Worked example: elastic constant C12, density, maximum zone-centre phonon frequency without LO shift and volume per atom of crystals of two elements

The following table collects the elastic constant C12, density, maximum zone-centre phonon frequency without LO shift and volume per atom for 12 crystals of two elements. Every entry comes from a calculation with PBEsol in the unnamed plane-wave code.

| crystal | C12 (GPa) | density (g/cm³) | max. phonon at Γ, no LO shift (cm⁻¹) | volume per atom (Å³) |
|---|---|---|---|---|
| TaRe2 (CdI2 type) | 241.14 | 19.79 | 196.3 | 15.5 |
| CoPt7 (Fm-3m) | 231.39 | 20.25 | 211.0 | 14.6 |
| CoMo2 (I4/mcm) | 228.62 | 10.20 | 334.5 | 13.6 |
| CuIr (P4/mmm) | 209.39 | 16.47 | 252.4 | 12.9 |
| Ti5Ir3 (P4/mmm) | 200.77 | 11.42 | 337.8 | 14.8 |
| VAu (P4/nmm) | 194.06 | 13.69 | 217.2 | 15.0 |
| NbMo2 (I4/mmm) | 153.08 | 9.85 | 261.4 | 16.0 |
| In3Ir2 (P-3m1) | 120.92 | 12.62 | 199.4 | 19.2 |
| ScCd (CsCl type) | 65.77 | 6.17 | 176.6 | 21.2 |
| YH2 (fluorite) | 64.86 | 4.41 | 1115.3 | 11.4 |
| NaIn2 (P6/mmm) | 25.97 | 5.50 | 145.9 | 25.4 |
| GeO2 (P3_221) | 21.83 | 4.25 | 902.5 | 13.6 |

As a rule, elastic constant C12 and density move together in this table. A higher elastic constant C12 tends to come with a higher density, though not in every case. A departure from this is found for CoMo2 and VAu. Although the elastic constant C12 of CoMo2 is higher (228.62 GPa versus 194.06 GPa), its density is lower (10.20 g/cm³ versus 13.69 g/cm³). Reading down the elastic constant C12 column, TaRe2 has the highest value at 241.14 GPa, and GeO2 has the lowest at 21.83 GPa. CoPt7 and CoMo2 are close in elastic constant C12 (231.39 GPa and 228.62 GPa) and still differ clearly in density (20.25 g/cm³ and 10.20 g/cm³).